### Calculated mean nearest-neighbour distance and surface energy of films that contain niobium

This table covers 13 films that contain niobium. For each crystal it gives the mean nearest-neighbour distance and surface energy. The values come from calculations with PET-MAD-S 1.6, run in UPET.

```
crystal	crystal structure	film	mean nearest-neighbour distance (Å)	surface energy (J/m²)
NbSn2(010)	Fddd	5.0 Å	2.757	1.1
Nb8Au(101)	I4/mmm	12.7 Å	2.740	2.4
NbW3(010)	Cmmm	6.7 Å	2.710	3.2
NbGe2(0001)	P6_222	11.4 Å	2.648	1.8
NbMo5(100)	P2/m	8.3 Å	2.586	3.3
TaNbAsP(100)	Imm2	5.1 Å	2.478	2.6
NbP(110)	I4_1md	7.1 Å	2.451	2.2
TaNbP4(010)	Cm	4.9 Å	2.347	2.1
Hf2TaNbC4(110)	P4/mmm	11.4 Å	2.196	1.6
Zr2NbCN2(010)	Imm2	4.5 Å	2.192	1.6
Ta2NbC3(001)	Immm	14.1 Å	2.186	3.6
ZrNbC2(11-20)	R-3m	9.7 Å	2.169	3.4
NbCoO4(110)	C2/m	7.2 Å	1.847	1.0
```

Sorting these crystals by mean nearest-neighbour distance gives no clear pattern in the surface energy. The surface energy ranges from 1.0 J/m² for NbCoO4(110) to 3.6 J/m² for Ta2NbC3(001). In mean nearest-neighbour distance, Hf2TaNbC4(110) and ZrNbC2(11-20) hardly differ (2.196 Å and 2.169 Å). In surface energy they differ clearly (1.6 J/m² and 3.4 J/m²).